Band gap, formation energy and maximum zone-centre phonon frequency without LO shift across a set of crystals of space group P-4m2

In the unnamed code, with PBEsol, the band gap, formation energy and maximum zone-centre phonon frequency without LO shift were calculated for 10 crystals of space group P-4m2, and the table reports the results. The mean atomic mass is not a calculated result but follows from the formula.

```
crystal     band gap (eV)  formation energy (eV/atom)  max. phonon at Γ, no LO shift (cm⁻¹)  mean atomic mass (u)
TaAl2W5               0.0                     −0.1129                                345.86                 144.3
TiAl2W5               0.0                     −0.1304                                353.59                 127.6
Sr2CdSe2F2            1.9                     −2.4402                                299.38                  69.1
VWC2                  0.0                      0.2861                                716.25                  64.7
SiGe3                 0.2                      0.0100                                392.48                  61.5
Hf3TiO8               2.3                     −3.3617                                695.29                  59.3
Ga3AsP2               1.2                     −0.3716                                372.45                  57.7
NbAlO4                2.2                     −2.7125                                730.53                  30.6
TiAlN2                0.0                     −1.2853                                656.42                  25.7
Al2O3                 0.2                     −2.4161                                789.45                  20.4
```

The band gap and the formation energy tend to move in opposite directions: crystals with a larger band gap mostly show a lower formation energy. With a band gap of 0.2 eV, SiGe3 exceeds TiAlN2 (0.0 eV) in this respect, yet the formation energy of SiGe3, 0.0100 eV/atom, is higher than that of TiAlN2, −1.2853 eV/atom.

With PBEsol, calculated band gaps usually come out smaller than measured values.